Listed here are 10 point defects in crystals that contain nitrogen, each with its change in volume per atom and distance to the site's neighbours as calculated in SIESTA at the AM05 level.

\begin{tabular}{lrrrr}
\hline
crystal & crystal structure & defect & change in volume (\%) & mean distance to neighbours (Å) \\
\hline
Ba3AsN & Pm-3m & 12.5\% Te & 0.72 & 3.92 \\
ZrHfTiN3 & P3m1 & 16.7\% S & 7.87 & 2.63 \\
InN & zinc blende & 25\% S & 15.41 & 2.57 \\
ZrMoN2 & P-6m2 & 25\% Hf & -0.38 & 2.26 \\
AlN & wurtzite & P-doped, cell of 36 atoms & 4.16 & 2.21 \\
Al3PN2 & P3m1 & 16.7\% Cd & 1.53 & 2.19 \\
Ti4V3MoN4 & Pmm2 & 25\% S & 10.13 & 2.18 \\
GeN2 & Pa-3 & As-doped, cell of 24 atoms & 2.72 & 2.11 \\
HgGeN2 & P3m1 & 25\% Li & -5.83 & 2.01 \\
Si3N4 & Fd-3m & 16.7\% Sb & 11.47 & 2.00 \\
\hline
\end{tabular}

Knowing the distance to the site's neighbours of a crystal here does not tell you much about its change in volume per atom, since the two are not related in any obvious way.